# Computed change in volume per atom and distance to the site's neighbours for a set of point defects in crystals that contain oxygen

Each row gives the change in volume per atom and distance to the site's neighbours of one of 8 point defects in crystals that contain oxygen, as calculated with PBE in VASP 6.6.1.

| crystal | crystal structure | defect | change in volume (%) | mean distance to neighbours (Å) |
|---|---|---|---|---|
| ZrHfSi2O8 | I-4m2 | 25% B | −2.427 | 1.494 |
| AlInO3 | R32 | Sc-doped, cell of 40 atoms | −0.673 | 2.144 |
| Si3SnO8 | C2/m | 4.17% N | 0.540 | 1.914 |
| NbPO5 | P4/nmm | V-doped, cell of 28 atoms | 2.590 | 1.705 |
| TiSi2O6 | C2 | 4.17% P | 3.115 | 2.318 |
| SrCuO2 | Cmcm | 12.5% P | 3.344 | 2.209 |
| SiGe3N4O2 | P1 | Se-doped, cell of 30 atoms | 4.003 | 2.398 |
| MgZn3CdO5 | R3m | 20% P | 9.547 | 2.392 |

The largest change in volume per atom in the table belongs to MgZn3CdO5 with 20% P (9.547 %), the smallest to ZrHfSi2O8 with 25% B (−2.427 %). The tendency is clear but not strict: a larger distance to the site's neighbours usually means a larger change in volume per atom. The tendency fails for Sc-doped AlInO3 and V-doped NbPO5. Although Sc-doped AlInO3 has the larger distance to the site's neighbours (2.144 Å against 1.705 Å), its change in volume per atom is smaller (−0.673 % against 2.590 %).